### Crystals of three elements: net spin moment per atom and degree of spin polarisation near the Fermi level

For 7 crystals of three elements, net spin moment per atom and degree of spin polarisation near the Fermi level were calculated with LDA, using GPAW 26.7.0. All geometries come from an earlier relaxation with PBEsol. The mean atomic mass is not a calculated result. It follows from the formula.

```
crystal,structure,net moment per atom (μB),mean atomic mass (u),degree of spin polarisation (%)
NiAgIr6,P-6m2,0.140,164.99,5
MnZnTe2,P-6m2,1.170,93.88,16
Co3Ni2Ru,Pmmm,0.901,65.88,27
FePdPt2,P4/mmm,1.031,138.11,44
CaMnSi,P4/nmm,0.551,41.03,7
ScVZn2,P4/mmm,0.248,56.66,7
CoNi2Pt,Pmmm,0.805,92.85,62
```

Degree of spin polarisation near the Fermi level ranges from 5 % for NiAgIr6 to 62 % for CoNi2Pt. The net spin moment per atom and the degree of spin polarisation near the Fermi level tend to rise together: a larger net spin moment per atom mostly comes with a higher degree of spin polarisation near the Fermi level. Compare MnZnTe2 and CoNi2Pt: the net spin moment per atom is larger for MnZnTe2 (1.170 μB, against 0.805 μB), but the degree of spin polarisation near the Fermi level is lower (16 %, against 62 %).